The table lists the elastic constant C44, minimum direct gap and bulk modulus of 17 crystals of three elements, as calculated with PBEsol in Quantum ESPRESSO.

| crystal | structure | C44 (GPa) | minimum direct gap (eV) | bulk modulus (GPa) |
|---|---|---|---|---|
| In2BP3 | I-4m2 | 48.5 | 0.3 | 85.89 |
| Na3AsSe4 | I-43m | 5.5 | 0.4 | 22.63 |
| HfInAu | half-Heusler | 69.0 | 0.8 | 126.13 |
| AlIn4P5 | I-4m2 | 45.5 | 0.9 | 70.78 |
| VCoSi | half-Heusler | 118.8 | 1.0 | 209.60 |
| KTaO2 | P6_3/mmc | 77.1 | 1.0 | 160.32 |
| Al4AsP3 | I-42m | 57.5 | 1.4 | 82.55 |
| Cs2HgS | Heusler | 12.2 | 1.9 | 18.26 |
| RbYTe2 | R-3m | 20.4 | 2.0 | 29.99 |
| NaNbO3 | cubic perovskite | 75.6 | 2.4 | 194.44 |
| BaCa2S3 | P-3m1 | 43.6 | 2.4 | 55.18 |
| ZnGeO3 | R-3 | 26.1 | 2.6 | 186.00 |
| HfZnN2 | R-3m | 21.3 | 2.6 | 210.44 |
| LiCdCl3 | cubic perovskite | 6.8 | 2.7 | 36.09 |
| ZnBeS2 | I-42d | 62.7 | 3.0 | 88.12 |
| SrIF | P6_3/mmc | 21.0 | 3.6 | 41.49 |
| K3BrCl2 | I4/mmm | 5.9 | 4.7 | 17.21 |

- Among the crystals listed, HfZnN2 has the highest bulk modulus, at 210.44 GPa, and K3BrCl2 the lowest, at 17.21 GPa.
- In most cases, the bulk modulus is higher where the elastic constant C44 is higher.
- An exception is formed by ZnBeS2 and HfZnN2: ZnBeS2 has the higher elastic constant C44 (62.7 GPa against 21.3 GPa), yet its bulk modulus is lower (88.12 GPa against 210.44 GPa).
- Averaged over the 3 crystals that contain oxygen, the bulk modulus is 180.25 GPa, compared with 78.17 GPa for the rest of the table.
- Although the elastic constant C44 is almost equal for HfZnN2 (21.3 GPa) and SrIF (21.0 GPa), the bulk modulus differs markedly, being 210.44 GPa and 41.49 GPa respectively.